Calculated effective electron mass, lattice thermal conductivity at 300 K and mean nearest-neighbour distance of crystals of space group I-4

The table lists the effective electron mass, lattice thermal conductivity at 300 K and mean nearest-neighbour distance of 8 crystals of space group I-4. We calculate all values with PBEsol in VASP 6.6.1.

```
crystal    electron mass (mₑ)  lattice thermal conductivity at 300 K (W/(m K))  mean nearest-neighbour distance (Å)
GaInB2N4                0.405                                             36.3                               1.7126
LiGeBO4                 0.584                                             19.4                               1.5908
LiSnBO4                 0.538                                              8.4                               1.6186
LiPbBO4                 0.591                                              6.7                               1.6325
BPSe4                   0.842                                              5.7                               2.0864
Zr2TiGeO8               2.250                                              5.6                               1.8691
Al2CdSe4                0.180                                              4.4                               2.4396
LiZnPS4                 1.272                                              3.8                               2.1426
```

GaInB2N4 has the highest lattice thermal conductivity at 300 K in the table (36.3 W/(m K)), and LiZnPS4 has the lowest lattice thermal conductivity at 300 K (3.8 W/(m K)). The mean nearest-neighbour distance and the lattice thermal conductivity at 300 K run in opposite directions: where the mean nearest-neighbour distance is larger, the lattice thermal conductivity at 300 K is usually lower. One exception is GaInB2N4: its mean nearest-neighbour distance is larger than that of LiSnBO4 (1.7126 Å against 1.6186 Å), yet its lattice thermal conductivity at 300 K is higher (36.3 W/(m K) against 8.4 W/(m K)).